Point defects in crystals that contain oxygen and their calculated maximum gap near the Fermi level and maximum atomic spin moment

Listed here are 16 point defects in crystals that contain oxygen together with their maximum gap near the Fermi level and maximum atomic spin moment, which were computed with r2SCAN+D3(BJ) using VASP. The geometries were taken from an earlier relaxation with r2SCAN.

\begin{tabular}{lrrrr}
\hline
crystal & crystal structure & defect & max. gap near the Fermi level (eV) & max. spin moment of an atom (μB) \\
\hline
K2PO3F & Pnma & K vacancy (7-fold site), cell of 27 atoms & 5.43 & 0.096 \\
Na2MgC2O6 & R-3 & Pb-doped, cell of 44 atoms & 2.69 & 0.202 \\
Mg3ZnO4 & Cmmm & Mg vacancy (site 1 of 2), cell of 31 atoms & 3.82 & 0.230 \\
ZnI2O6 & P2\_1 & 12.5\% Si & 2.92 & 0.235 \\
Li2O & Pnma & 12.5\% P & 2.09 & 0.325 \\
Mg4SiGeO8 & P3m1 & Mg vacancy (site 2 of 2), cell of 27 atoms & 4.21 & 0.326 \\
MgZn2O3 & R3 & Mg vacancy (site 1 of 2), cell of 23 atoms & 1.98 & 0.333 \\
BeO & wurtzite & P-doped, cell of 72 atoms & 5.03 & 0.340 \\
CaSeO4 & I4\_1/a & Se vacancy, cell of 23 atoms & 1.19 & 0.491 \\
Al2O3 & R3m & Al vacancy (5-fold site), cell of 34 atoms & 4.23 & 0.520 \\
Mg2Sn3O8 & P6\_3mc & Mg vacancy (4-fold site), cell of 25 atoms & 1.93 & 0.557 \\
Rb2Al2As2O7 & Imm2 & 14.3\% N & 2.17 & 0.566 \\
MgO & rock salt & Cu-doped, cell of 32 atoms & 3.60 & 0.644 \\
Al4GeO8 & C2/m & Al vacancy (4-fold site), cell of 25 atoms & 3.47 & 0.680 \\
MgSiAs2O8 & Amm2 & As vacancy (site 1 of 2), cell of 23 atoms & 1.33 & 0.805 \\
SiO2 & Fddd & Si vacancy, cell of 35 atoms & 3.98 & 0.863 \\
\hline
\end{tabular}

No consistent pattern links the maximum atomic spin moment to the maximum gap near the Fermi level among the crystals listed. Of all the crystals in the table, the K vacancy in K2PO3F shows the largest maximum gap near the Fermi level (5.43 eV) and the Se vacancy in CaSeO4 the smallest (1.19 eV).